For each of 10 crystals of space group I4/mmm that contain tin, the table gives volume per atom, elastic constant C11 and elastic constant C13. Values are results of PET-OMat-S calculations carried out with UPET.

| crystal | volume per atom (Å³) | C11 (GPa) | C13 (GPa) |
|---|---|---|---|
| CoAgSn | 17.21 | 124.4 | 80.50 |
| CuAgSn | 18.50 | 101.7 | 66.42 |
| CoNi2Sn6 | 20.33 | 116.2 | 49.79 |
| HoRu2Sn2 | 21.59 | 131.4 | 96.92 |
| Cd6SnSe7 | 24.28 | 90.0 | 35.06 |
| AlSn2 | 24.33 | 40.9 | 12.46 |
| CuSn4 | 24.47 | 75.3 | 36.83 |
| SnPb2SeS2 | 27.32 | 79.6 | 14.04 |
| InSn3 | 27.77 | 53.7 | 35.66 |
| SnPb4Se5 | 29.61 | 71.7 | 10.54 |

The elastic constant C13 and the elastic constant C11 broadly rise together: a higher elastic constant C13 usually comes with a higher elastic constant C11. The tendency does not hold for CuSn4 compared with Cd6SnSe7. With a higher elastic constant C13 (36.83 GPa, against 35.06 GPa for Cd6SnSe7), CuSn4 has a lower elastic constant C11, 75.3 GPa against 90.0 GPa. One more exception is given by InSn3 and SnPb2SeS2. Although the elastic constant C13 of InSn3 is higher (35.66 GPa compared with 14.04 GPa), the elastic constant C11 of InSn3 is lower (53.7 GPa compared with 79.6 GPa). The elastic constant C13 of Cd6SnSe7 (35.06 GPa) is close to that of InSn3 (35.66 GPa), while their elastic constants C11 differ markedly: 90.0 GPa against 53.7 GPa. In this table the elastic constant C13 is highest for HoRu2Sn2 and lowest for SnPb4Se5, with values of 96.92 GPa and 10.54 GPa. Averaged over the 3 crystals that contain selenium, the elastic constant C13 is 19.88 GPa, against 54.08 GPa for the remaining crystals.